Ionisation energy and band gap of sheets that contain iodine

The table lists the ionisation energy and band gap of 12 sheets that contain iodine, calculated with PBEsol in the unnamed code.

```
crystal   ionisation energy (eV)  band gap (eV)
CrI3                        5.64           1.28
MgCdI4                      6.28           2.31
BaIF                        6.84           4.20
HfTe2I2                     5.28           1.06
CrIBr2                      5.89           1.37
YTe2I2                      5.56           1.02
BaSrI2F2                    6.79           4.36
ThTe2I2                     5.47           1.40
CaHI                        6.50           3.79
CrIO                        4.56           0.18
SrIF                        6.75           4.54
PbI2                        6.32           2.45
```

On the whole, the ionisation energy is higher where the band gap is larger. ThTe2I2 goes against this tendency. Its band gap is larger than that of CrI3 (1.40 eV against 1.28 eV), yet its ionisation energy, 5.47 eV, is lower than the 5.64 eV of CrI3.